Table: density of states near the Fermi level, surface energy and work function of films with (100) faces

This table gives calculated values of the density of states near the Fermi level, surface energy and work function for 16 films with (100) faces. All calculations were carried out with LDA in VASP.

| crystal | crystal structure | film | DOS within 0.2 eV of the Fermi level (states/eV per atom) | surface energy (J/m²) | work function (eV) |
|---|---|---|---|---|---|
| Au(100) | I4/mmm | 8.5 Å | 0.3 | 1.5 | 5.291 |
| Si2Pb3C(100) | I-4m2 | 4.1 Å | 0.2 | 0.7 | 4.673 |
| Ni6Pt(100) | C2/m | 5.0 Å | 1.9 | 3.0 | 5.028 |
| NiRu(100) | C2/m | 4.2 Å | 1.8 | 2.9 | 5.350 |
| CoNi2Pd3(100) | C2/m | 19.2 Å | 1.4 | 1.8 | 5.409 |
| HfSi(100) | Pnma | 13.6 Å | 0.5 | 2.8 | 3.075 |
| Al8Co3(100) | C2/m | 12.1 Å | 0.4 | 1.1 | 4.211 |
| PtIrGe2(100) | Pmn2_1 | 3.6 Å | 0.7 | 1.3 | 4.989 |
| TiNbO4(100) | Cmmm | 13.1 Å | 0.5 | 1.0 | 5.029 |
| Ag2PdSn(100) | Pmmn | 9.3 Å | 0.4 | 1.0 | 4.941 |
| TiMo(100) | Cmmm | 10.9 Å | 1.3 | 2.9 | 3.955 |
| TaW(100) | Cmmm | 11.1 Å | 1.1 | 3.9 | 4.316 |
| VO2(100) | rutile | 4.5 Å | 0.9 | 1.2 | 5.657 |
| TiAg(100) | P4/nmm | 4.3 Å | 1.3 | 2.0 | 4.202 |
| WMoN2(100) | Pnnm | 9.8 Å | 0.5 | 2.5 | 4.811 |
| TiSi(100) | Cmmm | 7.2 Å | 0.7 | 1.8 | 4.164 |

The largest work function here is that of VO2(100), 5.657 eV, and the smallest is found for HfSi(100), 3.075 eV. Knowing the work function of a crystal in this table tells us little about its surface energy. A similar work function does not imply a similar surface energy. For Ni6Pt(100) and Ag2PdSn(100) the work functions are 5.028 eV and 4.941 eV, whereas the surface energies are 3.0 J/m² and 1.0 J/m².